# Computed surface energy and band gap of films that contain phosphorus

For 9 films that contain phosphorus, the surface energy and band gap were computed at the PBEsol level with the unnamed plane-wave code. The values are given in the table.

<table>
<tr><th>crystal</th><th>crystal structure</th><th>film</th><th>surface energy (J/m²)</th><th>band gap (eV)</th></tr>
<tr><td>FeP(100)</td><td>Pnma</td><td>7.6 Å</td><td>2.933</td><td>0.000</td></tr>
<tr><td>WP2(100)</td><td>C2/m</td><td>11.1 Å</td><td>1.796</td><td>0.000</td></tr>
<tr><td>Al2SbP(11-20)</td><td>R3m</td><td>14.4 Å</td><td>0.613</td><td>0.278</td></tr>
<tr><td>In6SbAs2P3(10-10)</td><td>P31m</td><td>6.4 Å</td><td>0.546</td><td>0.854</td></tr>
<tr><td>La3PTe2(110)</td><td>I4/mmm</td><td>6.3 Å</td><td>0.540</td><td>0.000</td></tr>
<tr><td>NiBiP(100)</td><td>Pca2_1</td><td>9.0 Å</td><td>0.420</td><td>0.000</td></tr>
<tr><td>GaSbP2(010)</td><td>Ima2</td><td>9.6 Å</td><td>0.390</td><td>0.526</td></tr>
<tr><td>Ag3PSe4(100)</td><td>Pmn2_1</td><td>7.8 Å</td><td>0.267</td><td>1.368</td></tr>
<tr><td>SbPO4(010)</td><td>P2_1/m</td><td>7.3 Å</td><td>0.157</td><td>3.907</td></tr>
</table>

Crystals with a larger band gap mostly showed a lower surface energy. The tendency did not hold for Al2SbP(11-20) compared with NiBiP(100): with a larger band gap (0.278 eV against 0.000 eV), Al2SbP(11-20) had a higher surface energy, 0.613 J/m² against 0.420 J/m². The extremes of the surface energy were 2.933 J/m² for FeP(100) and 0.157 J/m² for SbPO4(010).